Runs with PBE in VASP give the net spin moment per atom and formation energy of 7 crystals of four elements shown below. The atomic mass column needs no calculation. Each value derives from the formula. Not every crystal here is known to be makeable. Calculations of this kind cannot settle that, and some of the structures exist only on paper.

```
crystal                mean atomic mass (u)  net moment per atom (μB)  formation energy (eV/atom)
Ba2MnNiO6 (P4/mmm)                       48                      0.41                      -1.768
Ca2CuOsO6 (Fm-3m)                        43                      0.26                      -1.607
TiNb2Mn3P6 (P-31m)                       49                      0.54                      -0.774
HfVAsP (Imm2)                            84                      0.17                      -0.749
LaMnPtGe2 (P4/nmm)                      107                      0.00                      -0.602
Zr3V2GaSn3 (P6_3/mcm)                    89                      0.00                      -0.386
CaBeCoGe2 (P4/nmm)                       51                      0.00                      -0.316
```

As a rule, where the net spin moment per atom is larger, the formation energy is lower. Exceptions exist, among them TiNb2Mn3P6 and Ba2MnNiO6. The net spin moment per atom of TiNb2Mn3P6 is larger (0.54 μB versus 0.41 μB), while its formation energy is higher (-0.774 eV/atom versus -1.768 eV/atom). At the top in formation energy stands CaBeCoGe2 with -0.316 eV/atom, at the bottom Ba2MnNiO6 with -1.768 eV/atom.